# Minimum direct gaps computed for crystals that contain magnesium

For 6 crystals that contain magnesium, the table reports minimum direct gaps as obtained from calculations with PBEsol. These calculations were carried out in FLEUR. Before these calculations, all structures had been relaxed with PBE. The mean atomic mass is included for reference. It is obtained from the formula rather than computed.

| crystal | minimum direct gap (eV) | mean atomic mass (u) |
|---|---|---|
| MgPb2Se3 (P-3m1) | 0.51 | 112.60 |
| Li2Mg2Pb2O5 (P-3m1) | 0.65 | 50.63 |
| Mg4CdSe5 (R3m) | 1.52 | 60.45 |
| MgZnO2 (P-4m2) | 1.81 | 30.42 |
| SrMg2P2 (P-3m1) | 2.07 | 39.64 |
| Mg3CdO4 (Pm-3m) | 2.82 | 31.17 |

Across the table, the minimum direct gap is largest for Mg3CdO4 and smallest for MgPb2Se3. The two values are 2.82 eV and 0.51 eV. Crystals with a larger minimum direct gap tend to have a lower mean atomic mass. One exception concerns Mg4CdSe5 and Li2Mg2Pb2O5. Of the two, Mg4CdSe5 has the larger minimum direct gap, at 1.52 eV compared with 0.65 eV. Its mean atomic mass of 60.45 u is nevertheless higher than the 50.63 u found for Li2Mg2Pb2O5.